**Calculated longitudinal speed of sound, shear modulus and transverse speed of sound of crystals of three elements**

The following table holds calculated longitudinal speed of sound, shear modulus and transverse speed of sound for 10 crystals of three elements. Quantum ESPRESSO 7.5 was used with vdW-DF3-opt2 for all of them.

```
crystal      structure  longitudinal speed of sound (km/s)  shear modulus (GPa)  transverse speed of sound (km/s)
HgCdSe2          P-4m2                                 3.1                12.79                               1.4
InNiSb    half-Heusler                                 4.0                33.26                               2.0
Ca3SnSe4         Pm-3m                                 4.6                32.29                               2.7
PtIrSi    half-Heusler                                 4.9                89.74                               2.4
GaInS3        P6_3/mmc                                 5.0                25.41                               2.4
Y3MgO            Pm-3m                                 5.5                49.65                               3.3
Zn2BeS3           Imm2                                 6.1                42.06                               3.4
ZnCuO2          P4/mmm                                 6.1                54.25                               2.8
Zr2CN           P4/mmm                                 8.3               178.70                               5.1
ScAlO3             R3c                                 8.9               101.81                               5.0
```

No crystal in the table has a shear modulus above that of Zr2CN, which is 178.70 GPa. No crystal has one below that of HgCdSe2, which is 12.79 GPa. As a rule, a higher shear modulus goes with a higher longitudinal speed of sound in this table. Not every pair follows the trend. For PtIrSi, the shear modulus is 89.74 GPa and the longitudinal speed of sound is 4.9 km/s. For Zn2BeS3, they are 42.06 GPa and 6.1 km/s. So PtIrSi has the higher shear modulus but the lower longitudinal speed of sound. InNiSb and GaInS3 also depart from the tendency: InNiSb has the higher shear modulus (33.26 GPa against 25.41 GPa), yet its longitudinal speed of sound is lower (4.0 km/s against 5.0 km/s).